## Minimum direct gaps of crystals that contain nitrogen

Here you find calculated minimum direct gaps for 8 crystals that contain nitrogen. The method is PBEsol+D3(BJ), and the program is SIESTA. Before these calculations, the structures were relaxed with a different method, r2SCAN. The mean atomic mass does not come from the calculations. You can get it from the formula alone.

| crystal | structure | mean atomic mass (u) | minimum direct gap (eV) |
|---|---|---|---|
| Al3B5N8 | Cm | 15.44 | 3.160 |
| MgGa2SiN4 | I-42m | 30.98 | 3.130 |
| Si3As3N | P6_3/m | 46.15 | 1.190 |
| Si2SnN4 | P2_1/m | 32.99 | 2.456 |
| AlIn3N4 | Pm | 53.43 | 0.462 |
| Al3Ga3In2N8 | Pm | 39.49 | 1.154 |
| AlGaIn6N8 | P3m1 | 56.11 | 0.393 |
| As3N5 | Imm2 | 36.85 | 1.593 |

As a rule, a higher mean atomic mass comes with a smaller minimum direct gap. There may be exceptions. Compare Si3As3N (mean atomic mass 46.15 u, minimum direct gap 1.190 eV) with Al3Ga3In2N8 (mean atomic mass 39.49 u, minimum direct gap 1.154 eV). Si3As3N has the higher mean atomic mass, yet the larger minimum direct gap. Split the table into two groups. The 3 crystals that contain indium have a mean minimum direct gap of 0.670 eV. The rest have a mean of 2.306 eV. The minimum direct gap spans from 0.393 eV for AlGaIn6N8 to 3.160 eV for Al3B5N8.